I ran r2SCAN calculations in VASP 6.6.1 for 17 crystals that contain bromine. The table gives their band gap, formation energy and density.

| crystal | structure | band gap (eV) | formation energy (eV/atom) | density (g/cm³) |
|---|---|---|---|---|
| K3SbBr6 | Fm-3m | 3.175 | -1.5013 | 3.0 |
| NaBr | P6_3/mmc | 4.692 | -1.8508 | 2.7 |
| CdBr2 | fluorite | 0.896 | -0.8691 | 5.4 |
| K3SiBr7 | P4/mbm | 2.287 | -1.4835 | 3.2 |
| Pb2BrN | R-3m | 0.000 | -0.1083 | 8.8 |
| Na3BrCl2 | I4/mmm | 5.535 | -2.0225 | 2.6 |
| Cs2NaLaBr6 | Fm-3m | 4.586 | -2.2434 | 3.9 |
| RbBr | CsCl type | 4.825 | -2.0624 | 3.9 |
| Rb2TaBr6 | Fm-3m | 0.000 | -1.6101 | 4.6 |
| La2Br3Cl3 | P-3 | 3.936 | -2.6111 | 4.4 |
| CsGeBr3 | R3m | 1.506 | -1.3572 | 4.1 |
| Cs2AgBiI5Br | I4mm | 1.162 | -1.1912 | 5.0 |
| Cs3P2Br9 | P-3m1 | 1.869 | -1.2457 | 4.1 |
| K2SeBr3Cl3 | R-3m | 2.257 | -1.1966 | 3.1 |
| Cs2PtBr6 | Fm-3m | 1.580 | -1.3594 | 5.0 |
| Na3ScBr4F2 | I4/mmm | 3.984 | -2.3644 | 2.2 |
| CsCdBr3 | P6_3/mmc | 3.560 | -1.6050 | 4.6 |

Crystals with a higher formation energy mostly have a smaller band gap. It is a tendency, not a strict rule. K2SeBr3Cl3 is one case that doesn't fit. Its formation energy of -1.1966 eV/atom is higher than the -1.6101 eV/atom of Rb2TaBr6. Its band gap of 2.257 eV is larger than the 0.000 eV of Rb2TaBr6. Split the table by whether the crystals contain sodium. The 4 that do average -2.1203 eV/atom in formation energy, the others -1.4001 eV/atom.